## Crystals of three elements: calculated density, formation energy and mean nearest-neighbour distance

For 12 crystals of three elements, the table gives the density, formation energy and mean nearest-neighbour distance. These values come from calculations with PBE, carried out in Quantum ESPRESSO. The mean atomic mass is not a calculated result. It follows directly from the formula.

| crystal | structure | density (g/cm³) | formation energy (eV/atom) | mean atomic mass (u) | mean nearest-neighbour distance (Å) |
|---|---|---|---|---|---|
| CoRh2Ir | Pmm2 | 13.91 | 0.02 | 114.24 | 2.6577 |
| Ni3Cu5Pt2 | C2/m | 11.87 | -0.08 | 88.40 | 2.5581 |
| Hf3Ti2N5 | Immm | 10.60 | -1.71 | 70.12 | 2.2109 |
| Ta2Al3Ru3 | Pmmm | 10.19 | -0.44 | 93.26 | 2.6640 |
| Cu2AgSn | F-43m | 8.95 | 0.13 | 88.42 | 2.7722 |
| HgSbS2 | R-3m | 6.72 | -0.06 | 96.62 | 2.8365 |
| ZrMoS2 | Pmm2 | 6.47 | -0.96 | 62.82 | 2.5371 |
| WTeO6 | P4mm | 6.01 | -1.33 | 50.93 | 1.8865 |
| Cu2GeO4 | I-42m | 5.12 | -0.89 | 37.67 | 1.8432 |
| Ti8Si5Ge3 | Cm | 4.96 | -0.57 | 46.33 | 2.5357 |
| VCrO4 | Imma | 4.08 | -2.14 | 27.82 | 1.7727 |
| InB5P6 | Cm | 3.55 | -0.09 | 29.56 | 2.0105 |

- As a rule, though not a strict one, the crystals with a larger mean nearest-neighbour distance are also those with a higher mean atomic mass.
- One exception is Cu2AgSn compared with CoRh2Ir. Although the mean nearest-neighbour distance of Cu2AgSn is larger, at 2.7722 Å against 2.6577 Å, its mean atomic mass of 88.42 u is lower than the 114.24 u of CoRh2Ir.
- No crystal in the table exceeds HgSbS2 in mean nearest-neighbour distance, which reaches 2.8365 Å there, and none falls below VCrO4, at 1.7727 Å.